**Films with (010) faces that contain nitrogen, with computed electron affinity, ionisation energy and minimum direct gap**

The following values of electron affinity, ionisation energy and minimum direct gap were computed for 12 films with (010) faces that contain nitrogen. All calculations were performed with HSE06@PBE in GPAW 26.7.0. The geometries were taken from an earlier relaxation carried out with PBE.

| crystal | crystal structure | film | electron affinity (eV) | ionisation energy (eV) | minimum direct gap (eV) |
|---|---|---|---|---|---|
| MgSiN2(010) | Pna2_1 | 9.7 Å | 2.3 | 6.4 | 4.39 |
| Si2N2O(010) | Cmc2_1 | 5.5 Å | 3.3 | 7.3 | 4.16 |
| ZnSiN2(010) | Pna2_1 | 6.3 Å | 3.4 | 7.1 | 4.01 |
| AlGa2N3(010) | Imm2 | 19.1 Å | 3.5 | 6.8 | 3.33 |
| YAl3N4(010) | Cm | 4.9 Å | 2.5 | 5.2 | 2.65 |
| GeSnN2(010) | Ima2 | 7.8 Å | 3.1 | 5.0 | 2.54 |
| Mg2ZnSi3N6(010) | Cm | 13.8 Å | 3.0 | 5.5 | 2.51 |
| AlBN2(010) | Cm | 4.0 Å | 3.2 | 5.7 | 2.48 |
| Ga3InN4(010) | Cm | 6.6 Å | 4.2 | 6.4 | 2.21 |
| Ge2SiN4(010) | P2_1/m | 7.6 Å | 4.6 | 6.7 | 2.11 |
| InAlN2(010) | Pmc2_1 | 17.4 Å | 4.0 | 6.0 | 2.11 |
| AlGaIn2N4(010) | Cm | 6.7 Å | 4.3 | 6.2 | 1.97 |

At one end of the range lies MgSiN2(010), whose minimum direct gap of 4.39 eV is the largest in the table. At the other end lies AlGaIn2N4(010), with 1.97 eV. On the whole, a larger minimum direct gap is accompanied by a smaller electron affinity, though some exceptions occur.

If ZnSiN2(010) is compared with Mg2ZnSi3N6(010), the tendency is seen to be reversed. The minimum direct gap of ZnSiN2(010) (4.01 eV) is larger than that of Mg2ZnSi3N6(010) (2.51 eV), whereas its electron affinity (3.4 eV) is larger than that of Mg2ZnSi3N6(010) (3.0 eV). If the crystals that contain indium are taken separately, 3 in number, their mean minimum direct gap is found to be 2.10 eV, compared with 3.13 eV for the remainder.